The values of band gap, volume per atom and density in the table come from PBEsol calculations in Quantum ESPRESSO on 9 crystals of space group I-4.

| crystal | band gap (eV) | volume per atom (Å³) | density (g/cm³) |
|---|---|---|---|
| BPO4 | 7.335 | 10.7 | 2.748 |
| BAsO4 | 4.393 | 11.6 | 3.569 |
| K2BaGeO4 | 2.842 | 19.9 | 3.665 |
| HfSnS4 | 1.474 | 27.9 | 4.221 |
| AlGaAg2S4 | 1.375 | 20.8 | 4.394 |
| AlGaCu2S4 | 1.230 | 18.1 | 4.034 |
| InCuGeSe4 | 0.594 | 24.8 | 5.416 |
| Be2SiGeAs4 | 0.493 | 19.2 | 4.518 |
| AlGaAu2S4 | 0.306 | 20.6 | 6.249 |

The volume per atom ranges from 10.7 Å³ for BPO4 to 27.9 Å³ for HfSnS4. A higher density tends to go with a larger volume per atom in this set. AlGaAu2S4 and HfSnS4 run against this tendency: AlGaAu2S4 has the higher density of the two (6.249 g/cm³ against 4.221 g/cm³), yet its volume per atom, 20.6 Å³, is smaller than that of HfSnS4, 27.9 Å³. The density in g/cm³ is 1.6605 times the mean atomic mass in u divided by the volume per atom in Å³.